All values in the following table come from BLYP calculations in the unnamed code and give the density and volume per atom of 14 elemental crystals.

<table>
<tr><th>crystal</th><th>density (g/cm³)</th><th>volume per atom (Å³)</th></tr>
<tr><td>W (Pm-3n)</td><td>18.0</td><td>16.9</td></tr>
<tr><td>W (P6_3/mmc)</td><td>17.9</td><td>17.1</td></tr>
<tr><td>Hf (hcp)</td><td>12.8</td><td>23.1</td></tr>
<tr><td>Pd (hcp)</td><td>10.7</td><td>16.5</td></tr>
<tr><td>Mn (hcp)</td><td>8.2</td><td>11.1</td></tr>
<tr><td>Yb (fcc)</td><td>7.6</td><td>37.7</td></tr>
<tr><td>Sb (Pm-3m)</td><td>6.2</td><td>32.4</td></tr>
<tr><td>As (P6/mmm)</td><td>5.9</td><td>21.2</td></tr>
<tr><td>Se (bcc)</td><td>5.8</td><td>22.7</td></tr>
<tr><td>La (P6/mmm)</td><td>5.8</td><td>40.0</td></tr>
<tr><td>V (Pm-3m)</td><td>5.6</td><td>15.2</td></tr>
<tr><td>B (R-3m)</td><td>2.4</td><td>7.4</td></tr>
<tr><td>Rb (C2/c)</td><td>1.4</td><td>99.3</td></tr>
<tr><td>Li (bcc)</td><td>0.6</td><td>20.0</td></tr>
</table>

The volume per atom ranges from 7.4 Å³ for B up to 99.3 Å³ for Rb. We could not find any clear connection between the volume per atom and the density in these crystals. We obtain density as mean atomic mass over volume per atom. Taking the mass in u and the volume in Å³, the result needs to be multiplied by 1.6605 to come out in g/cm³. A similar volume per atom does not guarantee a similar density, as Hf and Se show. Their volume per atom values are 23.1 Å³ and 22.7 Å³, but their density values are 12.8 g/cm³ and 5.8 g/cm³.